This table holds 12 films with (11-20) faces. Its columns give the mean nearest-neighbour distance and surface energy. All values came from SevenNet-l3i5 calculations in SevenNet.

\begin{tabular}{lrrrr}
\hline
crystal & crystal structure & film & mean nearest-neighbour distance (Å) & surface energy (J/m²) \\
\hline
GaInSb2(11-20) & P3m1 & 6.8 Å & 2.6958 & 0.30 \\
Ir(11-20) & hcp & 6.9 Å & 2.6734 & 2.41 \\
CrSb(11-20) & NiAs type & 6.0 Å & 2.6631 & 1.14 \\
GaSb(11-20) & wurtzite & 4.3 Å & 2.6276 & 0.35 \\
LiIr(11-20) & WC type & 5.3 Å & 2.5784 & 2.13 \\
Al3NiCu(11-20) & P3m1 & 6.2 Å & 2.4413 & 1.34 \\
CoNiPt(11-20) & P3m1 & 6.6 Å & 2.4286 & 1.93 \\
CoNi2Si6(11-20) & P-3m1 & 5.7 Å & 2.3121 & 1.37 \\
Ti2S2O(11-20) & P-6m2 & 10.0 Å & 2.1843 & 1.06 \\
ZnPbPN(11-20) & P3m1 & 5.7 Å & 2.1341 & 0.44 \\
NbSiC2(11-20) & R3m & 8.0 Å & 1.9188 & 1.65 \\
TaSiC2(11-20) & P3m1 & 6.4 Å & 1.8955 & 1.74 \\
\hline
\end{tabular}

The largest mean nearest-neighbour distance belonged to GaInSb2(11-20). It came to 2.6958 Å. The smallest belonged to TaSiC2(11-20), at 1.8955 Å. Surface energy and mean nearest-neighbour distance showed no clear relation in this table.